### The maximum zone-centre phonon frequency without LO shift, formation energy and volume per atom of crystals of space group I-4m2

For 12 crystals of space group I-4m2, the maximum zone-centre phonon frequency without LO shift, formation energy and volume per atom were computed with SevenNet-0 in SevenNet, and the results appear in the table. Unlike the other columns, the mean atomic mass required no calculation beyond the formula.

| crystal | max. phonon at Γ, no LO shift (cm⁻¹) | formation energy (eV/atom) | volume per atom (Å³) | mean atomic mass (u) |
|---|---|---|---|---|
| Sc3Si2N3O4 | 965 | −2.10 | 9.685 | 24.8 |
| La3Ge2N3O4 | 778 | −1.84 | 12.957 | 55.7 |
| HfTiO4 | 621 | −3.31 | 13.009 | 48.4 |
| Zn4CdO5 | 502 | −1.37 | 13.245 | 45.4 |
| LuMnCoSi2 | 374 | −0.73 | 14.756 | 69.0 |
| ErMnCoSi2 | 361 | −0.74 | 15.009 | 67.5 |
| LiBeAgS2 | 585 | −0.56 | 15.614 | 37.6 |
| ZrPtRuSi2 | 495 | −0.88 | 15.864 | 88.7 |
| LaCuAuGe2 | 215 | −0.58 | 19.915 | 108.9 |
| MgGaCd | 222 | 0.07 | 24.019 | 68.8 |
| GeBiSbS4 | 214 | −0.17 | 24.763 | 75.9 |
| CsLiAu2Cl6 | 332 | −0.92 | 30.636 | 74.6 |

No crystal in the table exceeded the maximum zone-centre phonon frequency without LO shift of Sc3Si2N3O4, which came to 965 cm⁻¹, and none fell below the 214 cm⁻¹ of GeBiSbS4. The maximum zone-centre phonon frequency without LO shift and the volume per atom tended to move in opposite directions in this table. The tendency did not hold for LiBeAgS2 and LuMnCoSi2. Although LiBeAgS2 had the higher maximum zone-centre phonon frequency without LO shift, 585 cm⁻¹ against 374 cm⁻¹, its volume per atom was larger (15.614 Å³ against 14.756 Å³). For the 4 crystals that contain oxygen, the average maximum zone-centre phonon frequency without LO shift was 716 cm⁻¹. The remaining crystals averaged 350 cm⁻¹.